How crystals of space group P-4m2 compare in density and bulk modulus

Calculations with PBEsol in GPAW supply the density and bulk modulus of 12 crystals of space group P-4m2, which the following table sets side by side.

```
crystal      density (g/cm³)  bulk modulus (GPa)
GaAlP2                 3.200               86.94
Si7Ge                  2.734               90.77
Si3Ge                  3.137               87.85
ZnCdO2                 6.331              124.24
InAgSe2                5.806               55.12
Si7C                   2.501              107.95
ScAlP2                 2.424               74.61
InAlN2                 5.518              167.86
Si2GeC                 3.895              123.45
SiC3                   3.349              291.53
Ge3Sn                  5.437               59.98
In3AgAs2Te2            5.861               50.76
```

We find no obvious pattern linking the density to the bulk modulus across the table. Between ScAlP2, at 2.424 g/cm³, and ZnCdO2, at 6.331 g/cm³, lie the densities of all the other crystals. Among the crystals, 3 contain indium. Their mean density is 5.728 g/cm³, against 3.668 g/cm³ for all the others.